# Films with (001) faces: mean nearest-neighbour distance and surface energy

The table below lists the mean nearest-neighbour distance and surface energy of 8 films with (001) faces, calculated with PET-MAD-S 1.6 in UPET 0.3.1.

| crystal | crystal structure | film | mean nearest-neighbour distance (Å) | surface energy (J/m²) |
|---|---|---|---|---|
| FeSi(001) | P2_13 | 11.1 Å | 2.2714 | 2.68 |
| Zr2Ag(001) | I4/mmm | 11.9 Å | 2.9847 | 2.53 |
| GeO2(001) | P4_12_12 | 5.4 Å | 1.6897 | 1.69 |
| ZrSb(001) | P2_13 | 11.2 Å | 2.9230 | 1.13 |
| Ag(001) | fcc | 12.2 Å | 2.8832 | 1.04 |
| InN(001) | rock salt | 11.6 Å | 2.3104 | 0.95 |
| WPbO4(001) | I4_1/a | 8.9 Å | 1.9124 | 0.38 |
| PbTe(001) | rock salt | 13.1 Å | 3.0508 | 0.19 |

Of all entries, FeSi(001) has the highest surface energy (2.68 J/m²) and PbTe(001) the lowest (0.19 J/m²). Within this set, the surface energy does not follow the mean nearest-neighbour distance in any clear way. With mean nearest-neighbour distance values of 2.2714 Å and 2.3104 Å, FeSi(001) and InN(001) are almost equal in this respect. Their surface energies, 2.68 J/m² and 0.95 J/m², differ clearly.